Films with (001) faces compared by ionisation energy and minimum direct gap

For 6 films with (001) faces, the following table gives the ionisation energy and minimum direct gap as calculated with PBE+D3(BJ) in CP2K. For the geometry, we relied on structures that had already been relaxed with PBE.

```
crystal       crystal structure    film  ionisation energy (eV)  minimum direct gap (eV)
Mg2ZnO3(001)               Immm  13.6 Å                   4.398                    1.445
KSbS2(001)                 C2/c   5.9 Å                   4.964                    1.508
CsGaS2(001)                C2/c  11.1 Å                   5.204                    2.628
MgSiO3(001)                C2/m   5.6 Å                   6.554                    2.644
MgGeO3(001)                C2/c   5.1 Å                   6.433                    2.724
Rb5H4Cl(001)             I4/mmm   6.2 Å                   3.584                    2.892
```

Knowing the minimum direct gap of a crystal here tells you little about its ionisation energy. The minimum direct gap ranges from 1.445 eV for Mg2ZnO3(001) up to 2.892 eV for Rb5H4Cl(001). Compare CsGaS2(001) with MgSiO3(001): the minimum direct gap is almost equal, 2.628 eV against 2.644 eV, while the ionisation energy is 5.204 eV against 6.554 eV.